Crystals that contain germanium: Fermi velocities

Here are 10 crystals that contain germanium with their Fermi velocities. The values come from LDA calculations run in GPAW. The structures themselves come from an earlier relaxation with rev-vdW-DF2, not with the method used here. The mean atomic mass doesn't come out of the calculations at all. It is fixed by the formula.

\begin{tabular}{lrrr}
\hline
crystal & structure & mean Fermi velocity (×10⁵ m/s) & mean atomic mass (u) \\
\hline
WGe2 & I4/mmm & 4.655 & 110 \\
Ge2PbC & P3m1 & 5.581 & 91 \\
GeSe2 & CdI2 type & 3.390 & 77 \\
SiGe2C & P-6m2 & 3.961 & 46 \\
GeTeSe & P3m1 & 9.452 & 93 \\
VGe2As & R3m & 2.755 & 68 \\
VGe2Sb & R3m & 2.376 & 79 \\
Ge2C & I4/mmm & 8.811 & 52 \\
VGe2Bi & R3m & 2.381 & 101 \\
SiGe2 & I4/mmm & 11.083 & 58 \\
\hline
\end{tabular}

SiGe2 has the highest Fermi velocity in the table (11.083 ×10⁵ m/s), and VGe2Sb has the lowest Fermi velocity (2.376 ×10⁵ m/s). There's no clear trend linking the Fermi velocity to the mean atomic mass among these crystals. The mean Fermi velocity is 2.504 ×10⁵ m/s among the 3 crystals that contain vanadium and 6.705 ×10⁵ m/s among the remaining ones.